This table holds calculated shear modulus, longitudinal speed of sound, elastic constant C33 and elastic constant C13 of 12 crystals of space group P-6m2. Method: PET-OMat-S, program: UPET.

```
crystal,shear modulus (GPa),longitudinal speed of sound (km/s),C33 (GPa),C13 (GPa)
TiTa4N5,208.2,6.776,736.7,143.8
TaNb3N4,177.0,7.595,614.6,197.2
Co2NiRu,100.9,5.804,340.1,114.4
Co7Ir,101.7,5.407,338.3,92.8
Ni2CuPt,72.7,4.832,299.9,125.8
Ti4AlGeC2,109.3,7.786,298.6,63.0
Ti3SeS2,92.7,7.032,298.2,78.7
Ti6NbCrC4,58.6,7.046,289.8,110.2
Ag4Pt3Ir,57.1,3.977,263.1,97.9
ScGaIn2O6,64.7,6.489,240.8,101.3
V3Mn3Sn2,52.5,4.706,232.2,61.2
Co2SeS,34.0,4.731,173.8,79.7
```

- Crystals with a higher elastic constant C33 mostly have a higher shear modulus as well.
- Co2NiRu does not fit this trend. Its elastic constant C33 is higher than that of Ti4AlGeC2 (340.1 GPa against 298.6 GPa), yet its shear modulus is lower (100.9 GPa against 109.3 GPa).
- TiTa4N5 has the highest elastic constant C33 in the table, 736.7 GPa, and Co2SeS the lowest, 173.8 GPa.